Maximum shift of a host atom and defect formation energy across platinum vacancies

Table below has 16 platinum vacancies. Columns: maximum shift of a host atom and defect formation energy. All values calculated with MACE-MPA-0 in MACE.

```
crystal     crystal structure                                               defect  max. shift of a host atom (Å)  defect formation energy (eV)
FePt                   P4/mmm                         Pt vacancy, cell of 31 atoms                          0.048                          2.19
In2Pt            antifluorite                         Pt vacancy, cell of 23 atoms                          0.050                          0.53
BaSrPt2As2              P-3m1                         Pt vacancy, cell of 23 atoms                          0.051                          1.11
GaCu6Pt                P4/mmm                         Pt vacancy, cell of 31 atoms                          0.067                          1.68
LiMgPtSn                F-43m                         Pt vacancy, cell of 31 atoms                          0.080                          2.41
NiPtSi                  I-4m2                         Pt vacancy, cell of 23 atoms                          0.083                          2.36
LiIn2Pt               Heusler                         Pt vacancy, cell of 31 atoms                          0.088                          2.07
LaPtBi           half-Heusler                         Pt vacancy, cell of 23 atoms                          0.111                          1.22
Al3NiCuPt                P4mm                         Pt vacancy, cell of 23 atoms                          0.116                          1.64
PtSb                NiAs type                         Pt vacancy, cell of 31 atoms                          0.171                         −0.20
YGa3Pt                  I-4m2                         Pt vacancy, cell of 24 atoms                          0.229                          1.82
Pt4Si3Ge                   Pm           Pt vacancy (site 1 of 4), cell of 31 atoms                          0.243                          1.81
YInPt                   P-62m  Pt vacancy (next to 6 In and 3 Y), cell of 26 atoms                          0.271                          2.06
NiPt3Si4                 I4mm          Pt vacancy (10-fold site), cell of 31 atoms                          0.273                          2.06
CoNiPtSi6                P3m1                         Pt vacancy, cell of 35 atoms                          0.389                          2.61
PdPtTe2Se2                 Pm                         Pt vacancy, cell of 23 atoms                          0.528                          1.71
```

No clear link between defect formation energy and maximum shift of a host atom in this table. Of these crystals, 4 contain silicon. Their defect formation energies average 2.21 eV, against 1.52 eV for the others. The defect formation energy of the Pt vacancy in CoNiPtSi6 is the highest here, 2.61 eV. That of the Pt vacancy in PtSb is the lowest, −0.20 eV. Defect energies are for atoms exchanged with the pure elements. The defects carry no charge.